The table holds calculated band gap, formation energy and mean nearest-neighbour distance. It covers 8 crystals that contain magnesium. The method is PBE, and the program is the unnamed code. The mean atomic mass follows directly from the formula of each crystal.

```
crystal             band gap (eV)  formation energy (eV/atom)  mean atomic mass (u)  mean nearest-neighbour distance (Å)
Mg6AlSn (P-6m2)              0.00                      -0.051                  36.4                                 3.10
MgAl7 (P-6m2)                0.00                       0.028                  26.6                                 2.85
Mg2SnSe3 (P-3m1)             0.67                      -0.934                  67.4                                 2.82
Mg4Zn3O7 (R-3m)              1.85                      -2.077                  29.0                                 2.14
Mg2SnO4 (Pbam)               2.74                      -2.209                  33.0                                 2.05
Mg4Ti2SiGeO12 (R3)           3.28                      -2.642                  24.3                                 1.90
MgWO4 (P2/c)                 3.33                      -2.436                  45.4                                 1.89
MgSiO3 (P2_1/c)              4.67                      -2.796                  20.1                                 1.71
```

The 5 crystals that contain oxygen have a mean band gap of 3.17 eV. The others have a mean of 0.22 eV. A larger mean nearest-neighbour distance tends to go with a smaller band gap.

Measured band gaps are usually larger than those from PBE.